Shear modulus and density of states near the Fermi level of crystals of two elements

The following table gives shear modulus and density of states near the Fermi level for 16 crystals of two elements, as calculated by VASP at the r2SCAN level.

```
crystal    structure  shear modulus (GPa)  DOS within 0.2 eV of the Fermi level (states/eV per atom)
Co4N           Pm-3m                69.50                                                       0.97
VNi2            Immm                90.69                                                       0.83
PdSi       CsCl type                25.25                                                       0.31
SnSe        P4_2/mmc                 7.01                                                       0.57
VPt2            Immm               121.51                                                       0.65
TiIn          P4/mmm                62.19                                                       0.71
YNi2     cubic Laves                49.27                                                       0.49
TaIr5           C2/m               201.23                                                       0.82
MnB2          P6/mmm               106.72                                                       0.40
Ta2N           P-31m               158.17                                                       0.31
Al3Cu         P4/mmm                61.05                                                       0.28
NiSe        P4_2/mmc                15.84                                                       0.55
InPt3     Cu3Au type                71.37                                                       0.73
ThIr            Cmcm                22.88                                                       0.56
HgPd          P4/mmm                32.83                                                       0.26
Hf2Co         I4/mcm                36.00                                                       0.94
```

Density of states near the Fermi level and shear modulus show no clear relation in this table. VNi2 and TaIr5 have nearly the same density of states near the Fermi level (0.83 states/eV per atom and 0.82 states/eV per atom) but clearly different shear modulus (90.69 GPa and 201.23 GPa). Of all entries, TaIr5 has the highest shear modulus, at 201.23 GPa, and SnSe the lowest, at 7.01 GPa.